### Calculated volume per atom and density for crystals of space group Fmmm

For 8 crystals of space group Fmmm, the volume per atom and density given here were computed at the PBE level using the unnamed code. Unlike the other columns, the mean atomic mass is obtained from the formula rather than from the calculations.

| crystal | mean atomic mass (u) | volume per atom (Å³) | density (g/cm³) |
|---|---|---|---|
| Ta | 181 | 18.4 | 16.364 |
| Ag | 108 | 18.1 | 9.911 |
| Nb | 93 | 18.1 | 8.509 |
| TiMo2Ge6 | 75 | 15.6 | 7.966 |
| Sc | 45 | 25.1 | 2.968 |
| Mg3SeS2 | 36 | 28.5 | 2.095 |
| S | 32 | 25.4 | 2.099 |
| Na | 23 | 37.8 | 1.009 |

The largest volume per atom in the table belongs to Na (37.8 Å³), and the smallest to TiMo2Ge6 (15.6 Å³). The densities and volumes per atom broadly run against each other: where the density is higher, the volume per atom is mostly smaller.

One departure concerns Ta and TiMo2Ge6. The density is 16.364 g/cm³ for Ta and 7.966 g/cm³ for TiMo2Ge6, while the volume per atom is 18.4 Å³ and 15.6 Å³ respectively, so the volume per atom of Ta is larger despite the higher density. Although Ta has the larger volume per atom, it is the denser of the two because its atoms are heavier on average, with a mean atomic mass of 181 u against 75 u for TiMo2Ge6. Density is the mean atomic mass divided by the volume per atom, so the heavier atoms account for the difference. Volumes calculated with PBE are usually slightly larger than measured, which makes the densities slightly too low.